The table below lists the lattice parameter c and lattice parameter b of 8 crystals of space group Pm that contain chlorine. All values were calculated with PBE+D3(BJ) in CP2K 2026.2.

```
crystal         c (Å)  b (Å)
Bi4S4ICl3        9.65   4.07
Ba4Cl5F3         9.12   4.60
BaPbIClF2        8.70   4.36
RbK3Cl2F2        6.41   5.92
Bi4S4I3Cl        9.95   4.16
Ba2SrPbI2Cl2F4   8.70   4.35
Rb3KCl2F2        6.44   6.28
BaSrIClF2        8.75   4.36
```

Crystals with a larger lattice parameter b mostly have a smaller lattice parameter c. The trend is not followed by Ba4Cl5F3 and Ba2SrPbI2Cl2F4. The lattice parameter b of Ba4Cl5F3 is larger (4.60 Å, against 4.35 Å for Ba2SrPbI2Cl2F4), while the lattice parameter c of Ba4Cl5F3, at 9.12 Å, is larger than the 8.70 Å of Ba2SrPbI2Cl2F4. The lattice parameter c runs from 6.41 Å for RbK3Cl2F2 up to 9.95 Å for Bi4S4I3Cl. We can split the table into two groups: 5 crystals that contain iodine, with a mean lattice parameter c of 9.15 Å, and the rest, with a mean of 7.32 Å.